# Calculated mean nearest-neighbour distance and density of crystals of space group R3m

This report covers 10 crystals of space group R3m. Their mean nearest-neighbour distance and density were obtained from PBEsol calculations carried out in Quantum ESPRESSO 7.5 and are given in the following table. The mean atomic mass is given by the composition and is therefore independent of the calculations reported here.

```
crystal,mean nearest-neighbour distance (Å),mean atomic mass (u),density (g/cm³)
CdPbTeSe,2.95,132,7.9
Ge2Pb5C3,2.46,122,8.9
Zn3Cd2S5,2.36,58,4.5
AlSiP,2.33,29,2.3
CdSiP2,2.29,51,3.9
Sc2Ga2InN5,2.19,41,6.4
Ti4WC2N3,2.12,44,7.6
Al3In2N5,1.93,38,5.1
Sr3CaAl6O13,1.89,29,3.1
Si2PbN4,1.88,46,7.0
```

In general, the higher the mean atomic mass, the higher the density, with some exceptions. The comparison of Zn3Cd2S5 with Ti4WC2N3 runs against this tendency. Although the mean atomic mass of Zn3Cd2S5 is higher, at 58 u compared with 44 u, its density of 4.5 g/cm³ is lower than the 7.6 g/cm³ of Ti4WC2N3. The lower density of Zn3Cd2S5 relative to Ti4WC2N3, despite its heavier atoms, is explained by its volume per atom of 21.326 Å³, compared with 9.635 Å³ for Ti4WC2N3. A distinction can be drawn between the 3 crystals that contain lead, with a mean density of 7.9 g/cm³, and the rest, with 4.7 g/cm³. The density ranges from 2.3 g/cm³ for AlSiP to 8.9 g/cm³ for Ge2Pb5C3.